# Calculated ionisation energy and minimum direct gap for films with (10-10) faces

For 7 films with (10-10) faces, ionisation energy and minimum direct gap were computed using LDA in VASP, and the results are collected below. Geometries come from an earlier relaxation with PBEsol.

| crystal | crystal structure | film | ionisation energy (eV) | minimum direct gap (eV) |
|---|---|---|---|---|
| InN(10-10) | wurtzite | 9.2 Å | 5.5 | 0.328 |
| PbSnS2(10-10) | R-3m | 5.9 Å | 4.7 | 0.471 |
| CaLiP(10-10) | P-62m | 6.0 Å | 3.3 | 0.699 |
| Al3GaIn2N6(10-10) | – | 9 Å, In at the surface | 5.5 | 1.206 |
| BP(10-10) | wurtzite | 5.5 Å | 5.6 | 1.628 |
| GaN(10-10) | wurtzite | 8.3 Å | 6.0 | 1.651 |
| MgO(10-10) | wurtzite | 5.7 Å | 5.9 | 3.033 |

- Broadly, where the ionisation energy is higher, the minimum direct gap is larger too.
- InN(10-10) and CaLiP(10-10) go against this: InN(10-10) has the higher ionisation energy (5.5 eV against 3.3 eV), yet its minimum direct gap is smaller, 0.328 eV against 0.699 eV.
- Compare GaN(10-10) and MgO(10-10). Their ionisation energies almost match (6.0 eV, 5.9 eV), while their minimum direct gaps differ clearly (1.651 eV, 3.033 eV).
- Between InN(10-10) (0.328 eV) and MgO(10-10) (3.033 eV) lies the whole spread of minimum direct gap in this table.